# Table of mean nearest-neighbour distance and formation energy: crystals of space group R3m

For 21 crystals of space group R3m, the table shows mean nearest-neighbour distance and formation energy. These are results of PBEsol calculations run in VASP. Mean atomic mass is not a calculated result. It follows from the formula. Not all of these crystals need be possible to make. Some of them exist only on paper, and calculations like these cannot tell which.

| crystal | mean nearest-neighbour distance (Å) | formation energy (eV/atom) | mean atomic mass (u) |
|---|---|---|---|
| NbSi6C7 | 1.9036 | -0.14 | 24.68 |
| CdAl2O4 | 1.9084 | -2.48 | 32.91 |
| MgZn6O7 | 1.9724 | -1.66 | 37.76 |
| ZrTiSnPbO6 | 2.0342 | -2.47 | 56.10 |
| Ba3LaTa3O12 | 2.0894 | -3.14 | 67.67 |
| Ti2Mo2C3 | 2.1110 | -0.40 | 46.24 |
| GaB3SbAs3 | 2.1786 | 0.19 | 56.08 |
| Ga7AsP6 | 2.3580 | -0.39 | 53.49 |
| In2TeC | 2.3617 | 0.50 | 92.31 |
| Ge2SnPb3C2 | 2.3752 | 0.89 | 113.70 |
| Ga2In2AsP3 | 2.4356 | -0.24 | 67.12 |
| Li3NbTe3S | 2.4543 | -0.74 | 66.07 |
| NbSbF | 2.4666 | -1.06 | 77.89 |
| Mg7Se3S4 | 2.4761 | -1.32 | 38.23 |
| AlIn6As2P5 | 2.5286 | -0.23 | 72.90 |
| Ge7Pb3 | 2.5680 | 0.23 | 113.00 |
| In8SbAs4P3 | 2.5974 | -0.16 | 89.56 |
| InCdSbSe | 2.6972 | -0.29 | 106.99 |
| BiP | 2.7423 | 0.06 | 119.98 |
| Ge3SnTe2Se2 | 2.8025 | -0.21 | 93.72 |
| Ge3SnTe4 | 2.8676 | -0.12 | 105.88 |

Of the crystals listed, Ge3SnTe4 has the largest mean nearest-neighbour distance (2.8676 Å). The smallest belongs to NbSi6C7 (1.9036 Å). As a rule, though with exceptions, a crystal with a larger mean nearest-neighbour distance here also has a higher mean atomic mass. Not every pair follows the tendency. Mg7Se3S4 has a larger mean nearest-neighbour distance than Ba3LaTa3O12 (2.4761 Å and 2.0894 Å), but its mean atomic mass is lower (38.23 u and 67.67 u).